## Results for films that contain silicon: mean nearest-neighbour distance and surface energy

The mean nearest-neighbour distance and surface energy of 9 films that contain silicon were obtained from PBEsol calculations performed with VASP and are collected in the table.

```
crystal,crystal structure,film,mean nearest-neighbour distance (Å),surface energy (J/m²)
CaMgSi(010),Pnma,4.4 Å,2.7119,0.97
NbSiAs(100),P4/nmm,13.9 Å,2.5688,2.08
TaSi2(11-20),P6_222,8.7 Å,2.5360,2.33
CrSi2(0001),P6_222,8.4 Å,2.3790,2.18
PdSi(010),Pnma,6.9 Å,2.3743,1.62
ZrBeSi(11-20),P6_3/mmc,9.3 Å,2.3525,2.55
NiRuSi2(100),P2_1,13.7 Å,2.3439,2.81
HfSiO(100),P4/nmm,8.2 Å,2.2197,1.19
TiSiO4(100),Cmmm,12.5 Å,1.7808,0.80
```

No systematic dependence of the mean nearest-neighbour distance on the surface energy can be discerned from these data.